The table lists bulk modulus and mean nearest-neighbour distance for 11 crystals of two elements, calculated with LDA in SIESTA 5.4.2.

```
crystal  structure  bulk modulus (GPa)  mean nearest-neighbour distance (Å)
AgH       wurtzite               114.0                                 1.89
BiO2      I4_1/amd               116.0                                 2.23
SnH2        I4/mmm                56.0                                 2.27
PbO         P4/nmm                33.2                                 2.32
Al2Co       P4/mmm               140.9                                 2.40
WS2      CdI2 type                66.4                                 2.41
SiSn          Pmma                62.6                                 2.50
PbO      rock salt               110.4                                 2.58
IrSn2     fluorite               147.2                                 2.73
NbBi        I4_1md               126.2                                 2.85
LiMg     CsCl type                29.6                                 2.91
```

Of all entries, IrSn2 has the highest bulk modulus at 147.2 GPa, while LiMg has the lowest at 29.6 GPa. Across these entries the bulk modulus and the mean nearest-neighbour distance vary without a clear pattern between them.